# Elastic constant C44 and refractive index across a set of crystals that contain magnesium

In this section we turn to 15 crystals that contain magnesium, whose elastic constant C44 and refractive index were calculated with PBEsol using VASP and are set out in the table below.

```
crystal               C44 (GPa)  long-wavelength refractive index
MgScS2I (I-4m2)           14.30                             2.364
MgCd3SeS3 (R3m)           14.56                             2.432
MgZn2Te3 (P3m1)           14.68                             2.802
Mg3BiH3 (Pm-3m)           18.06                             2.762
Mg2TeSe (I-42d)           19.37                             2.291
MgZn2S3 (P3m1)            21.02                             2.318
Mg3AsP (P-3m1)            30.29                             3.181
Mg3PCl3 (Pm-3m)           34.72                             2.142
MgGeO3 (R-3c)             46.02                             1.972
CaMg2P2 (P-3m1)           48.78                             2.858
LiMgN (half-Heusler)      66.39                             2.239
Ca2MgO3 (P-3m1)           86.24                             1.936
Mg4SiSnO8 (F-43m)         95.94                             1.842
Mg3ZnO4 (P4/mmm)         126.58                             1.914
Mg4ZnO5 (I4/m)           131.93                             1.881
```

A tendency can be seen between the two properties, in that a higher refractive index usually comes with a lower elastic constant C44. A departure from this tendency is seen for Mg3AsP and MgScS2I. Of the two, Mg3AsP has the higher refractive index, 3.181 compared with 2.364, whereas its elastic constant C44, 30.29 GPa, is higher than the 14.30 GPa of MgScS2I. Among the 5 crystals that contain oxygen, the elastic constant C44 is 97.34 GPa on average, while the remaining crystals give a mean of 28.22 GPa. Among these crystals the elastic constant C44 is highest for Mg4ZnO5, at 131.93 GPa, and lowest for MgScS2I, at 14.30 GPa.